**A look at volume per atom and density in crystals of two elements**

What follows are the calculated volume per atom and density of 9 crystals of two elements. The method was PBEsol, and the program was Quantum ESPRESSO 7.5.

| crystal | volume per atom (Å³) | density (g/cm³) |
|---|---|---|
| AlPb (R-3m) | 24.474 | 7.9 |
| RuSi (zinc blende) | 18.160 | 5.9 |
| TiAl4 (I4/mmm) | 16.014 | 3.2 |
| Hf3Ti (Cu3Au type) | 20.355 | 11.9 |
| CaGa2 (P6/mmm) | 21.290 | 4.7 |
| CoCu (NiAs type) | 10.844 | 9.4 |
| Si2C3 (Imma) | 9.278 | 3.3 |
| In6Se7 (P2_1/m) | 25.229 | 6.3 |
| PtW (P4/mmm) | 15.084 | 20.9 |

Knowing the density of a crystal here says little about its volume per atom. Density is mass per volume, counted atom by atom. The mean atomic mass in u, divided by the volume per atom in Å³, gives it. A factor of 1.6605 turns that into g/cm³. The volume per atom spans a range from 9.278 Å³ for Si2C3 to 25.229 Å³ for In6Se7.